# Table of minimum direct gaps for crystals that contain sulfur

This table covers 8 crystals that contain sulfur. Its columns hold the minimum direct gaps, which we obtain from HSE03 calculations in VASP 6.6.1. The calculations start from crystal structures that r2SCAN has already relaxed. The formula gives the mean atomic mass directly, independent of the calculations.

| crystal | structure | mean atomic mass (u) | minimum direct gap (eV) |
|---|---|---|---|
| SnPb4TeS4 | R3m | 120.33 | 0.6 |
| In2Ge2Te4S | Cm | 101.93 | 0.7 |
| ZrSnS4 | Imma | 56.36 | 1.0 |
| Zr2As2S | P-3m1 | 72.87 | 1.3 |
| Zn5TeSe2S2 | I-4m2 | 67.66 | 2.0 |
| NaCuH2S2 | Pccm | 25.45 | 2.8 |
| HgSO4 | F-43m | 49.44 | 3.5 |
| SrS | rock salt | 59.84 | 3.8 |

SrS has the largest minimum direct gap in the table, 3.8 eV, and SnPb4TeS4 has the smallest minimum direct gap, 0.6 eV. Where the minimum direct gap is larger, the mean atomic mass tends to be lower. The tendency fails for Zn5TeSe2S2 against ZrSnS4: the minimum direct gap of Zn5TeSe2S2 is larger (2.0 eV versus 1.0 eV), and still its mean atomic mass is higher (67.66 u versus 56.36 u).